Project table of point defects in crystals that contain silicon with distance to the site's neighbours and change in volume per atom

We ran PET-MAD-S 1.6 calculations in UPET on 13 point defects in crystals that contain silicon and collected their distance to the site's neighbours and change in volume per atom in the table below.

| crystal | crystal structure | defect | mean distance to neighbours (Å) | change in volume (%) |
|---|---|---|---|---|
| SiGe2Sn | P-4m2 | 12.5% Ga | 2.48 | 0.4 |
| Cr3Si | Pm-3n | 12.5% As | 2.53 | 0.4 |
| HfSi2 | Cmcm | 5% Ge | 2.71 | 0.5 |
| BaSi2 | CdI2 type | Sr-doped, cell of 27 atoms | 3.27 | -0.6 |
| Si3Ge3Sn2 | P3m1 | 8.33% Al, −1.5% biaxial strain in the (0001) plane | 2.49 | 0.3 |
| Si3Ge2Sn2C3 | P3m1 | 25% Al | 2.45 | 0.1 |
| NiPtSi2 | Pmn2_1 | 6.25% In | 2.68 | 2.0 |
| Si4GeSn3 | P-43m | 16.7% Sb | 2.64 | 0.4 |
| NbSiC2 | Pm | 10% Ta | 2.16 | -0.1 |
| Si3C | P-4m2 | 8.33% Al | 2.35 | -0.3 |
| SiSnC2 | P-4m2 | 12.5% N | 2.07 | -1.2 |
| TiSi | Cmmm | 6.25% Nb | 2.78 | 0.5 |
| NbSi2C3 | R3 | N-doped, cell of 24 atoms | 1.96 | -0.9 |

The distance to the site's neighbours ranges from 1.96 Å for N-doped NbSi2C3 up to 3.27 Å for Sr-doped BaSi2. There is a rough trend in the table: a larger change in volume per atom mostly comes with a larger distance to the site's neighbours. For SiGe2Sn with 12.5% Ga and Sr-doped BaSi2 the rule breaks down. The change in volume per atom is 0.4 % for SiGe2Sn with 12.5% Ga and -0.6 % for Sr-doped BaSi2, while the distance to the site's neighbours is 2.48 Å for SiGe2Sn with 12.5% Ga and 3.27 Å for Sr-doped BaSi2, so the distance to the site's neighbours of SiGe2Sn with 12.5% Ga is smaller. Averaged over the 5 crystals that contain carbon, the distance to the site's neighbours is 2.20 Å, compared with 2.70 Å for the remaining ones.